# Crystals of space group P-3m1: effective hole mass, effective electron mass and formation energy

We calculated the effective hole mass, effective electron mass and formation energy of 7 crystals of space group P-3m1 with PBE+D3(BJ), using SIESTA 5.4.2. The results are summarized in the table.

```
crystal,hole mass (mₑ),electron mass (mₑ),formation energy (eV/atom)
Na2CuBr3,2.24,0.28,-1.332
GaInS2,0.31,0.16,-0.654
BaSr2Sn3O9,1.03,0.13,-2.265
Ba2SrSn3O9,1.02,0.12,-2.277
Ga4TeSe3,0.15,0.09,-0.499
Ga2TeSe,0.12,0.07,-0.424
In4Se3S,0.11,0.07,-0.534
```

On the whole, the effective hole mass and the effective electron mass rise together: a larger effective hole mass mostly goes with a larger effective electron mass. Compare BaSr2Sn3O9 with GaInS2: the effective hole mass is 1.03 mₑ for BaSr2Sn3O9 and 0.31 mₑ for GaInS2, so BaSr2Sn3O9 has the larger effective hole mass. Its effective electron mass, however, is smaller, 0.13 mₑ against 0.16 mₑ. Of the crystals listed, 3 contain selenium. Their mean effective hole mass is 0.13 mₑ, compared with 1.15 mₑ for the others. Of all entries, In4Se3S shows the smallest effective hole mass, 0.11 mₑ, while Na2CuBr3 shows the largest, 2.24 mₑ.